**Calculated mean nearest-neighbour distance and minimum direct gap of crystals that contain gallium**

For 6 crystals that contain gallium, we collect here the mean nearest-neighbour distance and minimum direct gap as calculated with PBE0 using the unnamed plane-wave code. Only the mean atomic mass is not computed here. It is fixed by the formula of each crystal.

| crystal | structure | mean nearest-neighbour distance (Å) | mean atomic mass (u) | minimum direct gap (eV) |
|---|---|---|---|---|
| Ga2In5P7 | R3m | 2.47 | 66.45 | 2.083 |
| AlGa3P4 | R3m | 2.36 | 45.01 | 3.307 |
| GaCuSe2 | I-42d | 2.43 | 72.80 | 2.019 |
| Ga3AlN4 | R3m | 1.92 | 36.52 | 4.159 |
| Ga2In5As7 | R3m | 2.56 | 88.43 | 0.954 |
| Ga3AlAs4 | R3m | 2.46 | 66.98 | 2.123 |

Looking down the table, the crystals with a larger minimum direct gap mostly show a smaller mean nearest-neighbour distance. Still, there are departures from the trend, such as Ga2In5P7 and GaCuSe2. Here Ga2In5P7 has the larger minimum direct gap, at 2.083 eV against 2.019 eV, while its mean nearest-neighbour distance is larger, at 2.47 Å against 2.43 Å.